## Outward shift of the neighbours and maximum shift of a host atom of titanium vacancies

We collect here the outward shift of the neighbours and maximum shift of a host atom of 9 titanium vacancies. PET-OMat-S calculations in UPET provide every value.

```
crystal,crystal structure,defect,mean outward shift of neighbours (Å),max. shift of a host atom (Å)
TiCoAs,half-Heusler,"Ti vacancy, cell of 23 atoms",-0.03,0.03
Ti3Sb,Pm-3n,"Ti vacancy, cell of 31 atoms",0.01,0.13
TiTa2C3,I4/mmm,"Ti vacancy, cell of 29 atoms",0.05,0.06
TiAlC2,R-3m,"Ti vacancy, cell of 27 atoms",0.07,0.12
HfTi2N3,P-3m1,"Ti vacancy, cell of 23 atoms",0.08,0.09
Ti3WN4,P-3m1,"Ti vacancy (site 2 of 2), cell of 31 atoms",0.08,0.21
Hf2TiCN2,P-3m1,"Ti vacancy, cell of 23 atoms",0.10,0.10
TiSiC2,R3m,"Ti vacancy, cell of 27 atoms",0.11,0.30
TiVO4,Cmmm,"Ti vacancy, +1% biaxial strain in the (001) plane, cell of 23 atoms",0.20,0.26
```

Crystals with a larger outward shift of the neighbours tend to have a larger maximum shift of a host atom as well. Compare the Ti vacancy in HfTi2N3 with the Ti vacancy in Ti3Sb: the outward shift of the neighbours of the Ti vacancy in HfTi2N3, 0.08 Å, exceeds that of the Ti vacancy in Ti3Sb, 0.01 Å, yet the maximum shift of a host atom of the Ti vacancy in HfTi2N3, 0.09 Å, is smaller than the 0.13 Å of the Ti vacancy in Ti3Sb. The outward shift of the neighbours ranges from -0.03 Å for the Ti vacancy in TiCoAs to 0.20 Å for the Ti vacancy in TiVO4.